Computed formation energy and band gap for crystals of space group P2/c

I computed the formation energy and band gap for 10 crystals of space group P2/c with PBE, using VASP, and collect the results in the following table.

| crystal | formation energy (eV/atom) | band gap (eV) |
|---|---|---|
| PdSn2Pb2 | −0.175 | 0.000 |
| TiSiGe | −0.470 | 0.000 |
| TaAuO4 | −1.490 | 0.000 |
| Ti4CN | −0.990 | 0.000 |
| LaSiGe | −0.670 | 0.000 |
| MnMoO4 | −1.875 | 0.232 |
| Pb4SeS3 | −0.547 | 0.458 |
| VInO4 | −1.982 | 1.593 |
| Na3SbO4 | −1.665 | 2.118 |
| YSbO4 | −2.394 | 2.405 |

- The formation energy is highest for PdSn2Pb2, with −0.175 eV/atom, and lowest for YSbO4, with −2.394 eV/atom.
- The formation energy and the band gap tend to move in opposite directions: where the formation energy is higher, the band gap is mostly smaller.
- The tendency does not hold for Pb4SeS3 and TaAuO4: although the formation energy of Pb4SeS3 (−0.547 eV/atom) is higher than that of TaAuO4 (−1.490 eV/atom), the band gap of Pb4SeS3 (0.458 eV) is larger than that of TaAuO4 (0.000 eV).
- Split into two groups, the table gives a mean formation energy of −1.881 eV/atom for the 5 crystals that contain oxygen and −0.570 eV/atom for all others.